Consider the 10 crystals of space group Pm that contain nitrogen in the table below, whose volume per atom, longitudinal speed of sound, Debye temperature and minimum optical phonon frequency have been obtained from PET-OMat-S calculations run in UPET 0.3.1.

| crystal | volume per atom (Å³) | longitudinal speed of sound (km/s) | elastic Debye temperature (K) | min. optical phonon at Γ (cm⁻¹) |
|---|---|---|---|---|
| Ti3CrCN3 | 9.4 | 9.388 | 865 | 230.5 |
| Y3Sc4GaN8 | 12.7 | 7.428 | 600 | 65.0 |
| Ta3CrCN3 | 10.4 | 6.777 | 599 | 163.7 |
| TaNbN2 | 11.7 | 6.943 | 578 | 106.2 |
| V3Ga3N8 | 12.9 | 6.604 | 459 | 62.8 |
| HfTaN | 14.3 | 5.076 | 380 | 75.3 |
| ZrHfN | 15.8 | 5.674 | 424 | 69.9 |
| ScAlIn2N4 | 14.3 | 6.502 | 473 | 97.0 |
| Hf3Ti2CrN6 | 10.6 | 6.449 | 552 | 98.3 |
| Al3InP2N2 | 16.2 | 7.069 | 513 | 86.3 |

Of all the crystals in the table, Al3InP2N2 has the largest volume per atom, 16.2 Å³, and Ti3CrCN3 the smallest, 9.4 Å³. Broadly speaking, the crystals with a larger volume per atom are those with a lower Debye temperature, though the link is a tendency rather than a rule. Al3InP2N2 and HfTaN go against this tendency. Al3InP2N2 has the larger volume per atom (16.2 Å³ against 14.3 Å³), yet its Debye temperature is higher: 513 K against 380 K.